**Calculated density and density of states near the Fermi level of crystals that contain zinc**

Here the calculated density and density of states near the Fermi level are shown for 9 crystals that contain zinc. The values come from WC calculations carried out in SIESTA.

\begin{tabular}{lrrr}
\hline
crystal & structure & density (g/cm³) & DOS within 0.2 eV of the Fermi level (states/eV per atom) \\
\hline
MgZn2 & C2/c & 5.46 & 0.24 \\
ZnSe & rock salt & 6.35 & 0.31 \\
LaZn & CsCl type & 6.78 & 0.96 \\
ZnNiB & Pmn2\_1 & 7.08 & 0.34 \\
ZrZnCu2 & Heusler & 8.29 & 0.32 \\
ZnHg2TeSe2 & Immm & 9.09 & 0.40 \\
ZnAg6Si & Pmm2 & 9.45 & 0.24 \\
Zn2Au & antifluorite & 9.96 & 0.36 \\
ZnAu & CsCl type & 14.09 & 0.23 \\
\hline
\end{tabular}

Of the crystals in the table, LaZn has the highest density of states near the Fermi level, at 0.96 states/eV per atom, and ZnAu has the lowest, at 0.23 states/eV per atom. Knowing the density of a crystal in this set says little about its density of states near the Fermi level.